## Densities of states near the Fermi level of crystals that contain lithium

The densities of states near the Fermi level of 18 crystals that contain lithium were calculated with rSCAN, using GPAW 26.7.0, and are given in the table. The input structures are PBEsol relaxed structures. Mean atomic mass is taken from the formula alone.

| crystal | DOS within 0.2 eV of the Fermi level (states/eV per atom) | mean atomic mass (u) |
|---|---|---|
| Li2CuSb (P6_3/mmc) | 0.07 | 49.80 |
| Li2InPd (F-43m) | 0.35 | 58.78 |
| Li2CuAs (P6_3/mmc) | 0.07 | 38.09 |
| LiPtF6 (R-3) | 0.97 | 39.50 |
| Li3Pt (Fm-3m) | 0.29 | 53.98 |
| Li2CuP (P6_3/mmc) | 0.08 | 27.10 |
| Li3Al (I4/mmm) | 0.36 | 11.95 |
| Li4Mg (C2/m) | 0.47 | 10.41 |
| LiFeP (P4/nmm) | 0.48 | 31.25 |
| Li2NbOsS6 (R-3) | 0.68 | 48.94 |
| LiLu2Pt (Heusler) | 0.69 | 137.99 |
| Li3Au (Fm-3m) | 0.31 | 54.45 |
| Li2AlAg (F-43m) | 0.30 | 37.18 |
| Li2AuBi (F-43m) | 0.10 | 104.96 |
| LiIrF6 (R-3) | 0.66 | 39.14 |
| RbLi4La (P6/mmm) | 0.80 | 42.02 |
| LiCd (Fd-3m) | 0.31 | 59.67 |
| BaLi2Ga2 (I4/mmm) | 0.34 | 58.13 |

Similar mean atomic mass, different density of states near the Fermi level: Li2CuSb at 49.80 u and 0.07 states/eV per atom, Li2NbOsS6 at 48.94 u and 0.68 states/eV per atom. Between mean atomic mass and density of states near the Fermi level the table shows no evident link. For the 3 crystals that contain copper, mean density of states near the Fermi level is 0.07 states/eV per atom. For all others it is 0.47 states/eV per atom.